I ran PW91 calculations in FLEUR MaX-R8.1 for 11 crystals that contain silver, and the table collects the resulting maximum atomic spin moment and Fermi velocity. I used crystal structures that had already been relaxed with PBEsol.

| crystal | structure | max. spin moment of an atom (μB) | mean Fermi velocity (×10⁵ m/s) |
|---|---|---|---|
| MnGaAgPt | F-43m | 3.7 | 6.45 |
| MnAlAgPt | F-43m | 3.7 | 6.34 |
| MnAgPtSn | F-43m | 3.8 | 6.28 |
| MnAgPtPb | F-43m | 4.0 | 5.97 |
| MnAgPtGe | F-43m | 3.8 | 5.73 |
| MnAg3 | Cmmm | 3.8 | 5.34 |
| Ag3Ru | Cmmm | 0.8 | 4.73 |
| CoAg3 | Cmmm | 1.8 | 4.37 |
| AgRu3 | Cu3Au type | 0.5 | 3.50 |
| AlCo2Ag | Heusler | 0.7 | 2.17 |
| TmInAg2 | Heusler | 1.3 | 1.03 |

I see a general tendency for the maximum atomic spin moment to be larger when the Fermi velocity is higher. It is a tendency, not a law. The tendency does not hold for MnGaAgPt compared with MnAgPtPb. Although the Fermi velocity of MnGaAgPt is higher (6.45 ×10⁵ m/s against 5.97 ×10⁵ m/s), its maximum atomic spin moment, 3.7 μB, is smaller than the 4.0 μB of MnAgPtPb. Whether each of these crystals can be made is not something these calculations reveal, and some of them are known only on paper.